The table holds the maximum atomic spin moment, volume per atom and formation energy of 17 crystals that contain chromium. All values are my own calculations with PBE+U, run in VASP.

```
crystal       structure  max. spin moment of an atom (μB)  volume per atom (Å³)  formation energy (eV/atom)
Lu3CrPbO8          Cmcm                               1.1                  13.7                       −3.05
Cr3In4FeO8         R-3m                               4.3                  13.4                       −1.75
K2CrF5             C2/m                               2.9                  15.9                       −3.13
Ba3Cr2Si4O14         C2                               3.0                  13.7                       −3.13
Nb2CrCu2O8         C2/c                               2.9                  11.4                       −2.25
Rb2CrI6O18          P-1                               2.2                  17.0                       −1.15
NaScCrO4           P2_1                               2.2                  11.1                       −2.71
SrMnCrO4           Pmmn                               3.9                  13.3                       −2.52
Cr3SnO7          P2_1/m                               2.8                  11.5                       −1.96
CrAg6O5            Cmcm                               2.4                  13.8                       −0.59
Mg3CrO4F         I4/mcm                               2.8                  10.5                       −2.50
Ca2YCr3O8        P4/mmm                               2.8                  12.4                       −2.80
RbCr11O17           R3m                               3.6                  13.0                       −2.19
CrNiAg2O4          C2/c                               2.9                  12.3                       −1.26
La3CrPbO8          Cmcm                               1.0                  16.4                       −3.04
Li4TiCrO6            C2                               2.1                   8.9                       −2.62
SrCrSbO4           Pnma                               2.9                  17.1                       −2.26
```

Of all entries, Cr3In4FeO8 comes out with the largest maximum atomic spin moment (4.3 μB), while La3CrPbO8 has the smallest (1.0 μB). There is no clear tendency linking the formation energy to the maximum atomic spin moment among these crystals.